Calculated density, mean nearest-neighbour distance and formation energy of crystals of space group I4/mmm

The table lists the calculated density, mean nearest-neighbour distance and formation energy of 13 crystals of space group I4/mmm, obtained with LDA in CP2K. Mean atomic masses derive from the formulas, not from the calculations.

```
crystal   density (g/cm³)  mean nearest-neighbour distance (Å)  mean atomic mass (u)  formation energy (eV/atom)
NiCu2                9.62                               2.4579                    62                      0.0242
Zn2Cd3O5             7.87                               2.1082                    55                     -1.2502
Cd2SiO4              7.34                               1.9163                    45                     -1.8034
ZrCo2Si2             6.87                               2.3301                    53                     -0.8571
Y2InN3               6.87                               2.3421                    56                     -1.4419
Cd4PbS5              6.62                               2.6740                    82                     -0.5785
Zn2Sn3O5             6.33                               2.0565                    57                     -1.1570
Sn2CS2               6.00                               2.3537                    63                      0.5331
Ti2Te2C              5.64                               2.3467                    73                     -0.4746
LaC2                 5.56                               1.7239                    54                     -0.0363
Ge4PbS5              5.47                               2.5610                    66                     -0.3575
CaGe2                4.92                               2.8012                    62                     -0.3417
KAgO                 4.42                               2.2155                    54                     -0.9129
```

Mean nearest-neighbour distance and mean atomic mass tend to rise together, a larger mean nearest-neighbour distance mostly going with a higher mean atomic mass. Although the mean nearest-neighbour distance of CaGe2 is larger than that of Ti2Te2C (2.8012 Å against 2.3467 Å), its mean atomic mass is lower (62 u against 73 u). The mean nearest-neighbour distance of ZrCo2Si2 (2.3301 Å) is close to that of Ti2Te2C (2.3467 Å), while the mean atomic mass is 53 u and 73 u respectively.